Films with (110) faces: band gap and ionisation energy

Band gap and ionisation energy of 12 films with (110) faces, from PBE+D3(BJ) calculations in Quantum ESPRESSO. The structures used had been relaxed with PBEsol.

```
crystal	crystal structure	film	band gap (eV)	ionisation energy (eV)
RbCl(110)	CsCl type	11.0 Å	4.3	5.472
InSb(110)	zinc blende	13.9 Å	0.6	4.476
RbH(110)	rock salt	6.3 Å	1.9	3.075
AlCuTe2(110)	I-42d	8.5 Å	0.8	4.969
CdSe(110)	zinc blende	6.4 Å	1.5	5.564
BAs(110)	zinc blende	16.9 Å	0.3	5.071
ZnSe2(110)	Pa-3	8.8 Å	0.9	5.146
InAs(110)	–	9 Å, As at the surface	0.9	4.879
AgCl(110)	–	10 Å, Ag at the surface	0.9	5.438
CsI(110)	rock salt	13.5 Å	3.5	5.110
BaS(110)	rock salt	11.2 Å	1.6	3.705
SrCaSbI(110)	P4/mmm	6.6 Å	0.8	3.880
```

Band gap shows no clear dependence on ionisation energy among these crystals. Despite close ionisation energy values of 5.472 eV and 5.564 eV, RbCl(110) and CdSe(110) differ clearly in band gap: 4.3 eV and 1.5 eV.